### Calculated mean nearest-neighbour distance and formation energy of crystals that contain ruthenium

We take 8 crystals that contain ruthenium and compare their mean nearest-neighbour distance and formation energy, calculated with PBE using VASP. The mean atomic mass is not a calculated result. It follows directly from the formula.

```
crystal	mean nearest-neighbour distance (Å)	mean atomic mass (u)	formation energy (eV/atom)
SrRuO3 (I4/mcm)	2.12	47.3	-1.8048
RuBiO3 (R3c)	2.13	71.6	-0.9291
Ba3Ti2RuO9 (P4/mmm)	2.17	50.2	-2.6834
Zr3HfRu2N6 (P-3m1)	2.18	61.5	-0.7368
Ni3RuSi8 (Pm-3m)	2.37	41.8	-0.3715
Al4CuRu (P4/nmm)	2.52	45.4	-0.2528
RuOs3 (Imm2)	2.68	167.9	-0.0109
Sc3Cu2Ru (P-3m1)	2.78	60.5	-0.3888
```

Start with the extremes. RuOs3 has the highest formation energy in the table, at −0.0109 eV/atom. Ba3Ti2RuO9 has the lowest, at −2.6834 eV/atom. A rough rule holds in this set. A larger mean nearest-neighbour distance tends to come with a higher formation energy. Treat it as a tendency only. Not every pair follows the trend. For Sc3Cu2Ru the mean nearest-neighbour distance is 2.78 Å and the formation energy is −0.3888 eV/atom. For Al4CuRu they are 2.52 Å and −0.2528 eV/atom. So Sc3Cu2Ru has the larger mean nearest-neighbour distance, but its formation energy is lower.